This table holds calculated volume per atom and bulk modulus for 8 crystals of two elements. The method was PBE, run in SIESTA.

| crystal | volume per atom (Å³) | bulk modulus (GPa) |
|---|---|---|
| KNa3 (Fm-3m) | 43.31 | 7.0 |
| ScBi (rock salt) | 27.62 | 59.5 |
| AlIn (P4/mmm) | 22.22 | 46.2 |
| Li7Mg (P-6m2) | 19.90 | 17.1 |
| SiGe (NiAs type) | 18.72 | 74.7 |
| SnF2 (fluorite) | 16.78 | 72.3 |
| ZrC (rock salt) | 13.09 | 223.0 |
| MgO (P6_3/mmc) | 11.63 | 111.7 |

- In volume per atom, KNa3 leads the table with 43.31 Å³. MgO comes last with 11.63 Å³.
- In most pairs of crystals, the one with the larger volume per atom has the lower bulk modulus.
- ScBi and Li7Mg break the tendency. With 27.62 Å³, the volume per atom of ScBi is larger than the 19.90 Å³ of Li7Mg. Its bulk modulus, 59.5 GPa, is higher than the 17.1 GPa of Li7Mg.